Mean nearest-neighbour distance and density in crystals of space group Pm, computed values

We ran PBEsol calculations in the unnamed plane-wave code for 10 crystals of space group Pm. The table shows the resulting mean nearest-neighbour distance and density. No calculation is needed for the mean atomic mass. The formula gives it.

<table>
<tr><th>crystal</th><th>mean nearest-neighbour distance (Å)</th><th>mean atomic mass (u)</th><th>density (g/cm³)</th></tr>
<tr><td>MgZnHgTe3</td><td>2.7087</td><td>112.18</td><td>5.853</td></tr>
<tr><td>AlIn5As3P3</td><td>2.5158</td><td>76.56</td><td>4.926</td></tr>
<tr><td>Ti3Al2Ni3</td><td>2.4991</td><td>46.71</td><td>5.840</td></tr>
<tr><td>Ni7PdSi4Ge4</td><td>2.3018</td><td>57.51</td><td>7.443</td></tr>
<tr><td>AlGaInBP4</td><td>2.1978</td><td>43.28</td><td>3.801</td></tr>
<tr><td>Ta2AlCN2</td><td>2.0673</td><td>71.48</td><td>10.742</td></tr>
<tr><td>Al2Ga4P3N3</td><td>2.0497</td><td>38.98</td><td>4.260</td></tr>
<tr><td>Si4GeC3</td><td>1.9505</td><td>27.63</td><td>3.682</td></tr>
<tr><td>GaAl3N4</td><td>1.8970</td><td>25.84</td><td>4.013</td></tr>
<tr><td>HfSi2N4</td><td>1.7768</td><td>41.53</td><td>5.642</td></tr>
</table>

Crystals with a higher mean atomic mass tend to have a larger mean nearest-neighbour distance as well. Compare Ta2AlCN2 (mean atomic mass 71.48 u, mean nearest-neighbour distance 2.0673 Å) with Ti3Al2Ni3 (mean atomic mass 46.71 u, mean nearest-neighbour distance 2.4991 Å). Ta2AlCN2 has the higher mean atomic mass, yet the smaller mean nearest-neighbour distance. The mean nearest-neighbour distance is largest for MgZnHgTe3 (2.7087 Å) and smallest for HfSi2N4 (1.7768 Å).